The volume per atom and elastic constant C11 of crystals of space group P4/mmm

We calculated the volume per atom and elastic constant C11 of 13 crystals of space group P4/mmm with MACE-MPA-0, using MACE 0.3.16, and collect the results here.

```
crystal    volume per atom (Å³)  C11 (GPa)
NbV3C4                     9.68      550.4
VCuSO2                    13.98      395.9
Na2TiMoO6                 11.97      366.6
YAlN2                     12.30      343.3
Nd2TiAlO6                 11.54      319.7
YMn2Ge2C                  14.24      270.3
Fe2NiRu                   12.30      199.8
ScNi4N5                   13.87      117.4
Li6IClO2                  13.40       78.0
CuPbTe2                   28.95       65.5
HgCdTe2                   29.40       63.2
BaCa2PbS                  36.03       60.9
Ba3CaSb2O                 42.42       33.2
```

- In general, crystals with a higher elastic constant C11 have a smaller volume per atom, although the relation is only approximate.
- One exception is VCuSO2, with an elastic constant C11 of 395.9 GPa and a volume per atom of 13.98 Å³, compared with Fe2NiRu, with an elastic constant C11 of 199.8 GPa and a volume per atom of 12.30 Å³. Its elastic constant C11 is higher, but its volume per atom is larger.
- The volume per atom is largest for Ba3CaSb2O, with 42.42 Å³, and smallest for NbV3C4, with 9.68 Å³.